# Mean nearest-neighbour distance and surface energy of films that contain boron

This table covers 10 films that contain boron. For each crystal it gives the mean nearest-neighbour distance and surface energy. The values come from calculations with PET-OMat-S, run in UPET 0.3.1.

<table>
<tr><th>crystal</th><th>crystal structure</th><th>film</th><th>mean nearest-neighbour distance (Å)</th><th>surface energy (J/m²)</th></tr>
<tr><td>CeB6(111)</td><td>Pm-3m</td><td>4.7 Å</td><td>1.7868</td><td>1.58</td></tr>
<tr><td>Fe4B3(001)</td><td>C2/c</td><td>3.7 Å</td><td>1.9227</td><td>3.40</td></tr>
<tr><td>CoNi3B2(110)</td><td>Fmm2</td><td>5.4 Å</td><td>2.0294</td><td>2.41</td></tr>
<tr><td>Ni2B(100)</td><td>I4/mcm</td><td>9.8 Å</td><td>2.0412</td><td>2.69</td></tr>
<tr><td>Be2B(110)</td><td>antifluorite</td><td>9.7 Å</td><td>1.9474</td><td>1.93</td></tr>
<tr><td>RuB2(100)</td><td>Pmmn</td><td>5.7 Å</td><td>1.8496</td><td>2.34</td></tr>
<tr><td>ZrNbSiB(11-20)</td><td>R3m</td><td>5.1 Å</td><td>2.3424</td><td>2.23</td></tr>
<tr><td>MoB2(10-11)</td><td>P6/mmm</td><td>8.2 Å</td><td>1.9095</td><td>0.94</td></tr>
<tr><td>FeNiB2(010)</td><td>Pmn2_1</td><td>15.3 Å</td><td>1.9442</td><td>2.10</td></tr>
<tr><td>GaBSb2(11-20)</td><td>R3m</td><td>4.0 Å</td><td>2.3306</td><td>0.40</td></tr>
</table>

In this table, the surface energy and the mean nearest-neighbour distance show no clear relation. Among these crystals, the mean nearest-neighbour distance is largest for ZrNbSiB(11-20) (2.3424 Å). It is smallest for CeB6(111) (1.7868 Å).